### Worked example: ionisation energy, band gap and electron affinity of films with (11-20) faces

We begin with a table of 15 films with (11-20) faces, giving the ionisation energy, band gap and electron affinity of each as calculated with PBE+D3 in the program SIESTA. It should be borne in mind that the atomic positions and cell shapes come from a prior relaxation with PBE.

```
crystal,crystal structure,film,ionisation energy (eV),band gap (eV),electron affinity (eV)
Al2AsP(11-20),R3m,9.9 Å,5.4,0.9,4.47
NaLaSeO(11-20),R3m,8.0 Å,4.3,2.6,1.78
Al2Ga2InSb5(11-20),R3m,8.9 Å,4.6,0.8,3.72
InGaZnO4(11-20),R3m,8.4 Å,6.1,1.4,4.70
Al5As4P(11-20),R3m,4.0 Å,5.6,2.1,3.55
AlInCdO4(11-20),R3m,8.4 Å,5.7,1.1,4.65
Al4BiSbAs2(11-20),R3m,8.5 Å,4.7,0.8,3.85
AlGa3Sb2As2(11-20),P3m1,4.2 Å,5.2,1.6,3.52
Ga5As3P2(11-20),R3m,6.0 Å,5.1,0.4,4.63
NaGeN(11-20),P6_3mc,4.7 Å,3.1,1.2,1.84
Na6BiSb(11-20),P-6m2,5.4 Å,2.5,0.6,1.89
AlIn4As4P(11-20),R3m,4.3 Å,5.2,1.8,3.41
ZnHgTeS(11-20),R3m,4.3 Å,5.5,2.1,3.38
AlInAs2(11-20),R3m,4.2 Å,5.3,1.9,3.46
Cs3HBr2(11-20),P-6m2,9.8 Å,3.5,2.9,0.53
```

The electron affinity is largest for InGaZnO4(11-20) (4.70 eV) and smallest for Cs3HBr2(11-20) (0.53 eV). Crystals with a larger electron affinity tend, on the whole, to have a higher ionisation energy as well. Compare Al4BiSbAs2(11-20) with ZnHgTeS(11-20): Al4BiSbAs2(11-20) has the larger electron affinity, 3.85 eV as against 3.38 eV, and yet its ionisation energy (4.7 eV) is lower than that of ZnHgTeS(11-20) (5.5 eV). Likewise, Ga5As3P2(11-20) has a larger electron affinity than Al5As4P(11-20) (4.63 eV and 3.55 eV respectively), while its ionisation energy is lower (5.1 eV and 5.6 eV). Of the crystals listed, 3 contain sodium. Their mean electron affinity is 1.84 eV, against 3.66 eV for the others.